## Lattice parameter a, density and band gap of crystals of space group I4/m that contain sulfur

LDA calculations in VASP supply the lattice parameter a, density and band gap for the 6 crystals of space group I4/m that contain sulfur of this table.

| crystal | a (Å) | density (g/cm³) | band gap (eV) |
|---|---|---|---|
| Sr2ZrSnS2O4 | 5.72 | 5.228 | 2.77 |
| Sr2ZrHfS2O4 | 5.72 | 5.823 | 2.51 |
| Mg2ZrSnS2O4 | 5.40 | 4.349 | 1.64 |
| ZrSnPb2S2O4 | 5.68 | 7.656 | 0.99 |
| BaFe2S4 | 7.26 | 4.796 | 0.00 |
| Sr2ZrNbS2O4 | 5.69 | 5.085 | 0.00 |

BaFe2S4 has the largest lattice parameter a in the table (7.26 Å). The smallest belongs to Mg2ZrSnS2O4 (5.40 Å). No clear link between the lattice parameter a and the density appears in these data.

LDA usually gives band gaps below the measured values. Volumes from LDA are usually slightly smaller than measured ones, which makes the densities slightly too high.